In this section I turn to 6 point defects in crystals that contain iron. Their maximum atomic spin moment and gap between filled and empty levels, as listed below, come from calculations with HSE06 that I carried out in the unnamed plane-wave code. Before these calculations, I relaxed the structures with a different method, r2SCAN.

| crystal | crystal structure | defect | max. spin moment of an atom (μB) | gap between filled and empty levels (eV) |
|---|---|---|---|---|
| CaFeSeO | Pnma | Ca vacancy, cell of 31 atoms | 3.75 | 0.741 |
| LiLa2FeO6 | R-3 | F-doped, cell of 40 atoms | 2.75 | 1.818 |
| Sr2FeO3 | Immm | Fe vacancy, cell of 29 atoms | 3.49 | 1.978 |
| CaFe2Si4O12 | C2 | N-doped, cell of 38 atoms | 4.08 | 2.181 |
| BiFeO3 | R3c | Co-doped, cell of 30 atoms | 3.93 | 2.343 |
| FeBO3 | R-3c | B-on-Fe antisite, cell of 40 atoms | 4.08 | 3.611 |

Looking down the table, I see that the crystals with a larger gap between filled and empty levels mostly show a larger maximum atomic spin moment too. A counterexample: F-doped LiLa2FeO6 (gap between filled and empty levels 1.818 eV, maximum atomic spin moment 2.75 μB) and the Ca vacancy in CaFeSeO (gap between filled and empty levels 0.741 eV, maximum atomic spin moment 3.75 μB). The gap between filled and empty levels of F-doped LiLa2FeO6 is larger, yet its maximum atomic spin moment is smaller.